Listed below are the mean nearest-neighbour distance and minimum optical phonon frequency of 8 crystals that contain tin, as calculated with PW91 in SIESTA.

| crystal | mean nearest-neighbour distance (Å) | min. optical phonon at Γ (cm⁻¹) |
|---|---|---|
| BaZr2SnO6 (Pmm2) | 2.1803 | 59 |
| SnO2 (rutile) | 2.1121 | 73 |
| NaSn2 (I4/mmm) | 3.2350 | 99 |
| IrSn2 (fluorite) | 2.7979 | 139 |
| PtSn (NiAs type) | 2.7729 | 73 |
| IrSn (NiAs type) | 2.7313 | 99 |
| Ge2SnC (P-6m2) | 2.2032 | 44 |
| Mg2Sn (antifluorite) | 2.9572 | 182 |

- Values of the minimum optical phonon frequency range from 44 cm⁻¹ for Ge2SnC to 182 cm⁻¹ for Mg2Sn.
- Crystals with a larger mean nearest-neighbour distance tend to have a higher minimum optical phonon frequency as well.
- The tendency does not hold for Ge2SnC and SnO2. With a mean nearest-neighbour distance of 2.2032 Å, Ge2SnC exceeds SnO2 (2.1121 Å), but its minimum optical phonon frequency, 44 cm⁻¹, is lower than that of SnO2, 73 cm⁻¹.
- A similar mean nearest-neighbour distance does not imply a similar minimum optical phonon frequency, as shown by IrSn2 (2.7979 Å, 139 cm⁻¹) and PtSn (2.7729 Å, 73 cm⁻¹).